Calculated surface energy and mean nearest-neighbour distance for films that contain silicon

The table below lists the surface energy and mean nearest-neighbour distance of 9 films that contain silicon, all calculated with PBE in GPAW.

| crystal | crystal structure | film | surface energy (J/m²) | mean nearest-neighbour distance (Å) |
|---|---|---|---|---|
| Si3N4(0001) | P6_3/m | 4.4 Å | 2.79 | 1.68 |
| Ni2SiGe(010) | Pmc2_1 | 17.2 Å | 1.92 | 2.31 |
| SiGe2C3(010) | Cm | 8.0 Å | 1.15 | 1.73 |
| SiO2(100) | C222_1 | 4.4 Å | 0.51 | 1.65 |
| MgSiAs2(110) | I-42d | 10.5 Å | 0.62 | 2.41 |
| TaSi2(0001) | P6_422 | 8.8 Å | 2.33 | 2.60 |
| CoIrSiGe(001) | P2_1 | 9.5 Å | 1.81 | 2.37 |
| HfPtSi(010) | Pnma | 7.8 Å | 2.26 | 2.53 |
| SrSi(001) | Cmcm | 10.1 Å | 0.61 | 2.84 |

Sorting by surface energy doesn't put the mean nearest-neighbour distance values in any recognisable order for this table. If you sort by surface energy, Si3N4(0001) comes out on top with 2.79 J/m² and SiO2(100) at the bottom with 0.51 J/m².